Table of lattice parameter a and degree of spin polarisation near the Fermi level for crystals of space group P4/mmm that contain oxygen

Listed here are 17 crystals of space group P4/mmm that contain oxygen together with their lattice parameter a and degree of spin polarisation near the Fermi level, each obtained from a PBEsol calculation in SIESTA 5.4.2.

```
crystal,a (Å),degree of spin polarisation (%)
BaRuSO2,4.1007,9.5
Ba2TaRuO6,4.0499,19.0
Sr2ZrRuO6,4.0239,6.6
Sr2ZrOsO6,4.0150,3.3
Ba2NbFeO6,4.0036,41.5
TiNbSn2O6,3.9753,3.3
KLaRu2O6,3.9464,7.1
SrRuSO2,3.9333,10.5
Ba2FeHgO4,3.8786,29.2
SrFeO2,3.8634,65.8
Ba2MnHgO4,3.8512,85.8
CaRuSO2,3.8443,14.8
Sr2VMnO6,3.8218,23.6
Sr2MnFeO6,3.7921,40.3
Sr2MnAlO6,3.7729,64.8
Ba2CoHgO4,3.7574,54.4
CdCoO2,3.1522,98.2
```

The lattice parameter a and the degree of spin polarisation near the Fermi level tend to move in opposite directions: a larger lattice parameter a usually comes with a lower degree of spin polarisation near the Fermi level. Ba2NbFeO6 goes against this trend. Its lattice parameter a is larger than that of CaRuSO2, 4.0036 Å against 3.8443 Å. Yet its degree of spin polarisation near the Fermi level is higher, 41.5 % against 14.8 %. Ba2MnHgO4 and Sr2VMnO6 differ little in lattice parameter a (3.8512 Å and 3.8218 Å) but clearly in degree of spin polarisation near the Fermi level (85.8 % and 23.6 %). Moving one element down its group gives the series CaRuSO2 14.8 %, SrRuSO2 10.5 %, BaRuSO2 9.5 %, and along it the degree of spin polarisation near the Fermi level drops with each step.